# Results for films with (100) faces that contain phosphorus: band gap, electron affinity and ionisation energy

In the table below are the band gap, electron affinity and ionisation energy of 6 films with (100) faces that contain phosphorus. These values were not taken from elsewhere but calculated by us with PBE+D3(BJ) in GPAW. Structural relaxation had already been carried out with PBE before these values were calculated.

| crystal | crystal structure | film | band gap (eV) | electron affinity (eV) | ionisation energy (eV) |
|---|---|---|---|---|---|
| In3Sb2P(100) | I-4m2 | 9.1 Å | 0.5 | 4.0 | 4.5 |
| GaIn2P3(100) | I-4m2 | 6.1 Å | 0.5 | 4.7 | 5.2 |
| LiBeP(100) | P4/nmm | 5.4 Å | 0.8 | 3.7 | 4.5 |
| Ga2SbP(100) | Pmn2_1 | 8.3 Å | 1.3 | 3.8 | 5.1 |
| Ga3In2P5(100) | Imm2 | 4.0 Å | 1.9 | 3.7 | 5.6 |
| Ga2AsP(100) | Pmn2_1 | 4.0 Å | 1.9 | 3.6 | 5.5 |

As the band gap becomes larger, the ionisation energy generally becomes higher as well, though a few crystals may depart from this pattern. This tendency does not hold everywhere. LiBeP(100) has a larger band gap than GaIn2P3(100) (0.8 eV against 0.5 eV), yet its ionisation energy of 4.5 eV is lower than the 5.2 eV of GaIn2P3(100).